Listed here are 15 films that contain silicon with their mean nearest-neighbour distance, ionisation energy and electron affinity, calculated with r2SCAN in the unnamed plane-wave code.

| crystal | crystal structure | film | mean nearest-neighbour distance (Å) | ionisation energy (eV) | electron affinity (eV) |
|---|---|---|---|---|---|
| Cd2SiSnP4(100) | I-4 | 14.4 Å | 2.361 | 5.1 | 3.95 |
| Zr2TaSiC4(11-20) | P3m1 | 6.8 Å | 1.995 | 3.4 | 3.18 |
| LaSi(010) | Pnma | 4.0 Å | 2.686 | 2.6 | 2.21 |
| LaTaSiGeO8(100) | I-4m2 | 10.4 Å | 1.774 | 7.1 | 4.10 |
| HfSiO4(010) | Cmmm | 9.8 Å | 1.849 | 7.0 | 5.42 |
| Cu2SiS3(100) | Cmc2_1 | 16.2 Å | 2.163 | 5.2 | 3.45 |
| Lu2Si3N4O3(100) | P-42_1m | 3.8 Å | 1.762 | 5.4 | 2.43 |
| MgSiN2(11-20) | P3m1 | 9.3 Å | 1.760 | 4.8 | 2.66 |
| Si2N2O(110) | Cmc2_1 | 9.4 Å | 1.646 | 6.9 | 2.67 |
| Si3As3N(0001) | P6_3/m | 9.6 Å | 2.041 | 5.4 | 4.08 |
| HfSi4C5(100) | I-4 | 10.6 Å | 1.871 | 5.2 | 5.06 |
| Sr3SiO(001) | Pnma | 7.0 Å | 2.597 | 2.0 | 1.67 |
| Al8SiGeC4(11-20) | – | 7 Å, Ge at the surface | 2.031 | 4.3 | 3.80 |
| CaSiGe(11-20) | R3m | 9.8 Å | 2.598 | 3.3 | 3.15 |
| SiGeO4(010) | Cmmm | 12.3 Å | 1.788 | 8.1 | 4.97 |

The ionisation energy and the electron affinity tend to rise together. Lu2Si3N4O3(100) and Al8SiGeC4(11-20) go against this tendency. The ionisation energy of Lu2Si3N4O3(100) is higher (5.4 eV against 4.3 eV), yet its electron affinity is smaller (2.43 eV against 3.80 eV). A second deviation occurs for Si2N2O(110) and Cd2SiSnP4(100). Although the ionisation energy of Si2N2O(110) is higher (6.9 eV against 5.1 eV), its electron affinity is smaller (2.67 eV against 3.95 eV). Although HfSiO4(010) and Si2N2O(110) have similar ionisation energies, 7.0 eV and 6.9 eV, their electron affinities of 5.42 eV and 2.67 eV are clearly different.